Crystals that contain oxygen, calculated band gaps

The band gaps of 10 crystals that contain oxygen were calculated with WC, using Quantum ESPRESSO, and are given in the table. All structures had been relaxed with PBE before these calculations. Mean atomic mass is not a calculated result. It follows from the formula. WC usually gives band gaps smaller than measured.

```
crystal     structure  band gap (eV)  mean atomic mass (u)
ZrSiO4          F-43m            5.1                 30.55
SrLi2Nb2O7     I4/mmm            1.5                 33.28
SnSiO4           P2_1            2.5                 35.13
MoO3           P4/nmm            0.0                 35.99
SrCaCo2O4      P4/mmm            0.0                 38.70
Ca3HfMoO7        I4mm            0.0                 42.22
LaY2TiO6         P3m1            0.0                 46.06
YTaO4            P2/c            4.0                 55.64
HfO2           Pca2_1            4.4                 70.16
La2PtO4        I4/mmm            0.0                 76.70
```

Here band gap says little about mean atomic mass.